Below are calculated values for 14 crystals of space group P6_3mc. The table gives the band gap and density, computed with PBE in the unnamed code.

\begin{tabular}{lrr}
\hline
crystal & band gap (eV) & density (g/cm³) \\
\hline
Li2B3 & 0.00 & 1.95 \\
CdHg2Te3 & 0.00 & 6.77 \\
TiAl2N3 & 0.00 & 3.54 \\
PbSe & 0.72 & 7.60 \\
LiGeN & 1.45 & 4.18 \\
Te & 0.00 & 4.41 \\
TaN & 0.00 & 12.29 \\
ZrAl2N3 & 0.00 & 4.20 \\
HfAl2N3 & 0.00 & 6.23 \\
ZnCd2S3 & 1.18 & 4.45 \\
Mg2ZnTe3 & 1.41 & 4.19 \\
Si5Ge & 0.60 & 2.82 \\
Ga2F & 0.00 & 5.21 \\
TiClF & 1.13 & 3.10 \\
\hline
\end{tabular}

At the top of the range in density is TaN, with 12.29 g/cm³. At the bottom is Li2B3, with 1.95 g/cm³. The band gap does not follow the density in any clear way here. The density of ZrAl2N3 is 4.20 g/cm³, close to the 4.19 g/cm³ of Mg2ZnTe3. The band gap, however, is 0.00 eV for ZrAl2N3 and 1.41 eV for Mg2ZnTe3.

Band gaps from PBE are usually smaller than measured ones.